For 7 crystals that contain magnesium, the table gives the density and volume per atom. The calculations used PBE as implemented in the unnamed plane-wave code. The mean atomic mass needs no calculation. It follows from the formula.

```
crystal    structure  mean atomic mass (u)  density (g/cm³)  volume per atom (Å³)
Mg3Cd2Te3      Pm-3m                    85              5.1                 27.43
Mg3ZnTe4       P-43m                    81              4.1                 33.22
Sr2MgAl3      P6/mmm                    47              2.5                 30.58
Mg8Si4H         Cmmm                    24              2.0                 19.76
MgF2           Fd-3m                    21              1.3                 27.33
MgMoH4        P4/mmm                    21              4.5                  7.66
Mg2Be       I4_1/amd                    19              1.6                 20.35
```

Where the volume per atom is larger, the mean atomic mass is usually higher too. An exception is MgF2. Its volume per atom is larger than that of Mg8Si4H (27.33 Å³ against 19.76 Å³), but its mean atomic mass is lower: 21 u against 24 u. Mg3Cd2Te3 and MgF2 have nearly the same volume per atom, 27.43 Å³ and 27.33 Å³. Their mean atomic masses differ clearly, 85 u against 21 u. Volumes from PBE are usually slightly larger than measured ones. The densities are therefore slightly too low.